Below are volume per atom and net spin moment per atom of 10 crystals that contain chromium. All values were calculated with PBE using VASP.

```
crystal,structure,volume per atom (Å³),net moment per atom (μB)
Ba7Cr2Al2Ge9,Fmm2,29.5,0.374
Hf3Cr2Ga3,P6_3/mcm,16.8,0.000
CrFeAs2P6,C2/c,16.2,0.206
SrCrO2,P4/mmm,13.7,0.000
CrCdF4,I4/mcm,13.4,0.667
Cr5FeAs3,Imm2,13.3,0.486
MnCr4Si3,I4/mcm,12.2,0.781
Sc2CrFeO6,R3,10.9,0.200
ZrCr4N5,R-3m,9.6,1.025
LuCrB4,Pbam,9.4,0.000
```

No clear relation between net spin moment per atom and volume per atom appears in this table.

Densities calculated with PBE are usually slightly too low, because the volumes come out slightly larger than measured.